**Defect formation energy and gap between filled and empty levels for point defects in crystals that contain oxygen**

Calculated values of defect formation energy and gap between filled and empty levels for 19 point defects in crystals that contain oxygen follow. Method: PBE. Program: VASP.

```
crystal	crystal structure	defect	defect formation energy (eV)	gap between filled and empty levels (eV)
Sr2TiO4	Fmmm	Ti vacancy, −2% biaxial strain in the (110) plane, cell of 34 atoms	14.417	0.00
Li2HfWO6	R3	Li interstitial, cell of 41 atoms	-0.642	0.00
WMoO6	P4mm	O vacancy (next to 1 W), −1.5% biaxial strain in the (001) plane, cell of 31 atoms	3.097	0.00
Si2GeO6	C2	Li interstitial, cell of 37 atoms	-0.083	0.00
InAu7O4	C2/m	Au vacancy (site 4 of 4), cell of 35 atoms	-0.411	0.00
RbNbO3	P4mm	Rb interstitial, cell of 31 atoms	3.017	0.00
Sc2ZnO4	R3m	Sc vacancy (5-fold site), cell of 27 atoms	11.822	0.00
MgZn3O4	Pm	Zn vacancy (site 3 of 3), cell of 31 atoms	5.559	0.00
ZrTiPb2O6	I4mm	O vacancy (next to 1 Ti), cell of 29 atoms	5.131	0.09
InCuO2	R-3m	In-on-Cu antisite, −2% biaxial strain in the (0001) plane, cell of 28 atoms	0.188	0.30
SrMn2O4	I4_1/a	Sr vacancy, cell of 27 atoms	7.064	0.51
MgZnCdO3	P3m1	Zn-on-Mg antisite, cell of 24 atoms	2.837	0.54
BPO4	I-4	B vacancy, cell of 29 atoms	11.215	0.65
NiN2O6	Pa-3	O vacancy, cell of 35 atoms	1.221	0.70
PdSeO3	–	O vacancy (3-fold site), sheet, cell of 19 atoms	2.135	0.87
AlAgO2	R-3m	O vacancy, cell of 27 atoms	4.398	0.90
TiSnPb2O6	Amm2	Sn-on-Pb antisite, cell of 30 atoms	0.132	1.71
Hf2SiSnO8	Cmm2	O vacancy (site 4 of 4), cell of 23 atoms	3.804	1.79
Mg2SiGeO6	R3	O vacancy (site 2 of 2), cell of 39 atoms	4.809	3.24
```

In this set, the defect formation energy is no guide to the gap between filled and empty levels. Of all entries, the Ti vacancy in Sr2TiO4 shows the highest defect formation energy (14.417 eV) and the Li interstitial in Li2HfWO6 the lowest defect formation energy (−0.642 eV). All defects are taken as neutral, with energies for atoms exchanged with the pure elements.